# Effective electron mass and band gap for a set of crystals of space group I4/mmm

The table lists the effective electron mass and band gap of 8 crystals of space group I4/mmm, calculated with PBE in VASP. Measured band gaps are usually larger than those obtained with PBE.

| crystal | electron mass (mₑ) | band gap (eV) |
|---|---|---|
| ZnPb2S3 | 0.2 | 0.357 |
| Ba2ZnN2 | 0.8 | 0.545 |
| SiPb2O4 | 0.3 | 1.315 |
| RbAgO | 0.6 | 1.418 |
| KAgO | 0.6 | 1.479 |
| ZnPb2Cl6 | 0.4 | 2.052 |
| Cs3Na2Br5 | 0.4 | 3.614 |
| Na5Br4Cl | 0.3 | 4.164 |

The band gap does not rise or fall with the effective electron mass in any consistent manner here. The 3 crystals that contain lead have a mean effective electron mass of 0.3 mₑ. For the others, the mean is 0.5 mₑ. The largest effective electron mass belongs to Ba2ZnN2, at 0.8 mₑ. The smallest effective electron mass belongs to ZnPb2S3, at 0.2 mₑ.